For 11 crystals of space group P2, the band gaps were calculated with LDA using Quantum ESPRESSO 7.5 and are given below. The crystal structures were relaxed beforehand with PBEsol. Mean atomic masses follow from the composition and are not outputs of the calculations.

```
crystal	band gap (eV)	mean atomic mass (u)
ZnPb5SeS5	0.6	111.7
ZnCd5SeS5	0.8	72.2
LaYTa2O8	3.9	59.8
MnCoAs2P2	0.0	54.3
LaYTaNbO8	3.5	52.5
Sr2Al5Ga3	0.0	51.9
Y2TaNbO8	3.5	48.3
ZrSiPbO6	2.1	46.9
ZrHfSiO6	4.5	43.8
Sc2TaNbO8	3.7	41.0
Ti2Al5Ni	0.0	36.2
```

Knowing the mean atomic mass of a crystal in this table says little about its band gap. The mean atomic mass of LaYTaNbO8, 52.5 u, is close to that of Sr2Al5Ga3, 51.9 u. Their band gaps, 3.5 eV and 0.0 eV, are not.